Calculated distance to the site's neighbours, change in volume per atom and maximum gap near the Fermi level of point defects in crystals that contain silicon

Calculated values of distance to the site's neighbours, change in volume per atom and maximum gap near the Fermi level are given for 15 point defects in crystals that contain silicon. All calculations were carried out in the unnamed plane-wave code at the r2SCAN level.

```
crystal     crystal structure                      defect  mean distance to neighbours (Å)  change in volume (%)  max. gap near the Fermi level (eV)
SiO2                     Ibam                    8.33% Se                             2.21                 13.17                               4.478
SrSiO3       cubic perovskite  Se-doped, cell of 40 atoms                             2.36                 11.02                               2.862
Si5GeN8                   I-4                      20% In                             2.04                 10.26                               2.600
SrCu2SiS4               I-42m  Sb-doped, cell of 32 atoms                             2.49                  3.76                               1.209
Si2GeO6                    C2                    12.5% Ga                             1.82                  1.81                               5.099
Si2N2O                 Cmc2_1  Mo-doped, cell of 60 atoms                             1.94                  1.53                               1.907
ZnCu2SiSe4                I-4  Al-doped, cell of 32 atoms                             2.42                  1.09                               0.935
ZnSiO3                   Imm2                     8.33% N                             1.81                  1.06                               1.627
Zn2Si2As3P                 C2  Ge-doped, cell of 32 atoms                             2.40                  0.98                               1.146
CdSiP2                  I-42d  Ga-doped, cell of 32 atoms                             2.34                  0.84                               1.586
Si5Ge4Sn                 Imm2  Sb-doped, cell of 50 atoms                             2.63                  0.79                               0.332
Si5Ge7Sn2                Imm2  Al-doped, cell of 28 atoms                             2.49                  0.70                               0.321
SiGe                       P1  Al-doped, cell of 48 atoms                             2.43                  0.45                               0.653
Si7Ge                    Pmm2  As-doped, cell of 32 atoms                             2.43                 −0.35                               0.584
ZrSiC2                 P6_3mc  Ta-doped, cell of 32 atoms                             2.05                 −1.09                               0.732
```

At the upper end of the range of change in volume per atom lies SiO2 with 8.33% Se with 13.17 %. At the lower end lies Ta-doped ZrSiC2 with −1.09 %. Crystals with a larger maximum gap near the Fermi level tend to have a larger change in volume per atom as well. An exception to this tendency is Ga-doped CdSiP2: its maximum gap near the Fermi level is larger than that of Al-doped ZnCu2SiSe4 (1.586 eV against 0.935 eV), yet its change in volume per atom is smaller (0.84 % against 1.09 %). The average change in volume per atom differs between the 5 crystals that contain oxygen (5.72 %) and the rest of the table (1.74 %).